## Maximum gap near the Fermi level, change in volume per atom and maximum atomic spin moment for point defects in crystals that contain bromine, as calculated

We list below the maximum gap near the Fermi level, change in volume per atom and maximum atomic spin moment of 11 point defects in crystals that contain bromine. None of these numbers is measured: all come from PBE+D3(BJ) calculations run in VASP.

```
crystal,crystal structure,defect,max. gap near the Fermi level (eV),change in volume (%),max. spin moment of an atom (μB)
NiBr2,R-3m,25% In,0.78,6.269,1.3
CdHgBr4,P-4m2,"S-doped, +0.75% biaxial strain in the (001) plane, cell of 24 atoms",1.28,-1.973,0.5
BiBr3,P-31m,16.7% Te,1.21,-0.606,0.4
TiBr4,C2/c,4.17% S,0.99,-0.699,0.4
SbBr3,C2/m,"Te-doped, cell of 32 atoms",1.79,-0.071,0.4
HgIBr,P-4m2,12.5% Te,0.42,-0.132,0.4
BeBr2,Ibam,"Sb-doped, cell of 30 atoms",1.91,8.620,0.3
PdBr2,C2/c,4.17% Te,0.20,-0.099,0.3
BiSBr,Pnma,"Cd-doped, cell of 24 atoms",1.61,-0.687,0.3
SnPb2I4Br2,P3m1,"S-doped, cell of 36 atoms",1.97,-1.523,0.2
AuBr,P4_2/ncm,"Zn-doped, cell of 32 atoms",0.65,-0.144,0.2
```

The maximum gap near the Fermi level is largest for S-doped SnPb2I4Br2, at 1.97 eV, and smallest for PdBr2 with 4.17% Te, at 0.20 eV. In this table, the maximum atomic spin moment and the maximum gap near the Fermi level show no clear relation to each other.